For this report I calculated the density of states near the Fermi level and formation energy of 9 crystals of space group Imma, using PBE in CP2K 2026.2, and the results are gathered in the table below. The mean atomic mass is not a calculated result. It follows directly from the formula.

```
crystal  mean atomic mass (u)  DOS within 0.2 eV of the Fermi level (states/eV per atom)  formation energy (eV/atom)
TiMo                       72                                                      1.235                     -0.1322
LaMnFe                     83                                                      1.001                      0.2162
LaMnCu                     86                                                      1.031                      0.0940
LaAlRu                     89                                                      0.659                     -0.3762
SrNiPt                    114                                                      0.855                     -0.4382
ScPdIr                    115                                                      0.939                     -0.6382
SrCuPt                    115                                                      0.274                     -0.4865
HfCrW                     138                                                      0.515                     -0.1230
HfMnW                     139                                                      0.618                     -0.1777
```

Which crystal has the highest density of states near the Fermi level? It is TiMo, at 1.235 states/eV per atom. The lowest belongs to SrCuPt, at 0.274 states/eV per atom. The mean atomic mass and the density of states near the Fermi level tend to move in opposite directions in this table. A crystal with a higher mean atomic mass will most often have a lower density of states near the Fermi level. A few may break the pattern. The trend does not hold for every pair. Compare ScPdIr with LaAlRu. The mean atomic mass of ScPdIr is 115 u, that of LaAlRu is 89 u. But the density of states near the Fermi level of ScPdIr is higher, at 0.939 states/eV per atom against 0.659 states/eV per atom.